The table lists the Fermi velocity and volume per atom of 17 crystals that contain niobium, calculated with LAK in VASP 6.6.1.

```
crystal,mean Fermi velocity (×10⁵ m/s),volume per atom (Å³)
NbAl (WC type),5.6,17.720
TaNb (Cmmm),5.3,19.143
NbAu2 (P6/mmm),6.4,18.083
NbB2 (P6/mmm),8.3,9.545
TaNbC2 (P4/mmm),9.1,11.408
NbNi3 (I4/mmm),4.0,12.781
TiNbSi2 (R-3m),4.0,17.001
NbSiC2 (P-4m2),3.2,12.718
NbC (P6_3/mmc),6.1,13.730
NbCoIrRu (Pmmm),4.0,14.396
NbMo (R-3m),5.9,18.044
TiNbMo2 (F-43m),4.8,17.062
NbV (Cmmm),4.1,16.548
TiNbCN (P4/mmm),7.2,10.830
NbNiSi (half-Heusler),3.2,15.584
NbN (NiAs type),4.2,10.950
Ta3Nb (Fm-3m),5.4,18.994
```

In this table, the Fermi velocity and the volume per atom show no clear relation.